Bulk modulus and transverse speed of sound for a set of crystals of space group C222

Here we list bulk modulus and transverse speed of sound for 9 crystals of space group C222. The calculations used PET-OMAD-S and were run in UPET.

<table>
<tr><th>crystal</th><th>bulk modulus (GPa)</th><th>transverse speed of sound (km/s)</th></tr>
<tr><td>AuPdSn8</td><td>61</td><td>1.161</td></tr>
<tr><td>ZrTi2TaSi4Ge4</td><td>133</td><td>3.754</td></tr>
<tr><td>HfMo2Si6</td><td>176</td><td>4.103</td></tr>
<tr><td>Ta2NbGe6</td><td>155</td><td>3.186</td></tr>
<tr><td>AlGa2In3P6</td><td>72</td><td>2.845</td></tr>
<tr><td>AlGa2In2Sb5</td><td>44</td><td>2.075</td></tr>
<tr><td>W2MoSn6</td><td>142</td><td>2.458</td></tr>
<tr><td>TiTa2WSi4Ge4</td><td>165</td><td>3.424</td></tr>
<tr><td>TiTaSiC3</td><td>193</td><td>3.209</td></tr>
</table>

- The bulk modulus is highest for TiTaSiC3 and lowest for AlGa2In2Sb5. The values are 193 GPa and 44 GPa.
- As a rule of thumb, a higher bulk modulus comes with a higher transverse speed of sound in this table. Some crystals do not follow it.
- Ta2NbGe6 is an exception. Its bulk modulus is higher than that of ZrTi2TaSi4Ge4 (155 GPa against 133 GPa). Yet its transverse speed of sound is lower: 3.186 km/s against 3.754 km/s.
- Mean bulk modulus: 167 GPa for the 4 crystals that contain silicon, 95 GPa for the others.